Maximum shift of a host atom, defect formation energy and outward shift of the neighbours of point defects in crystals that contain silicon

Below are calculated maximum shift of a host atom, defect formation energy and outward shift of the neighbours for 7 point defects in crystals that contain silicon. Method: SevenNet-0, program: SevenNet 0.13.0.

| crystal | crystal structure | defect | max. shift of a host atom (Å) | defect formation energy (eV) | mean outward shift of neighbours (Å) |
|---|---|---|---|---|---|
| Si3GeO8 | Pmmm | O vacancy (site 3 of 4), cell of 35 atoms | 0.755 | 4.8 | −0.168 |
| SiGe3O8 | Immm | O vacancy (site 2 of 3), cell of 35 atoms | 0.736 | 4.5 | −0.165 |
| V2CoNiSi2 | P-4m2 | Co vacancy, cell of 23 atoms | 0.415 | 0.9 | −0.149 |
| HfSi | Pnma | Si vacancy, cell of 31 atoms | 0.102 | 2.1 | −0.035 |
| ZrCuSiAs | P4/nmm | Si-on-Cu antisite, cell of 32 atoms | 0.068 | 1.1 | −0.011 |
| SnSiO4 | I4_1/amd | Si vacancy, cell of 35 atoms | 0.129 | 13.4 | 0.051 |
| MgSiO3 | C2/m | O vacancy (next to 3 Si), cell of 29 atoms | 0.289 | 6.9 | 0.084 |

Outward shift of the neighbours and maximum shift of a host atom tend to move in opposite directions here. The crystals with a larger outward shift of the neighbours mostly show a smaller maximum shift of a host atom. This does not hold for the O vacancy in MgSiO3 and the Si vacancy in HfSi, though: the outward shift of the neighbours of the O vacancy in MgSiO3 is larger (0.084 Å compared with −0.035 Å), yet its maximum shift of a host atom is larger than that of the Si vacancy in HfSi (0.289 Å compared with 0.102 Å). The O vacancy in MgSiO3 has the largest outward shift of the neighbours in the table at 0.084 Å, and the O vacancy in Si3GeO8 the smallest at −0.168 Å. Note on the defects: they are neutral, and atoms are exchanged with the pure elements in the energies.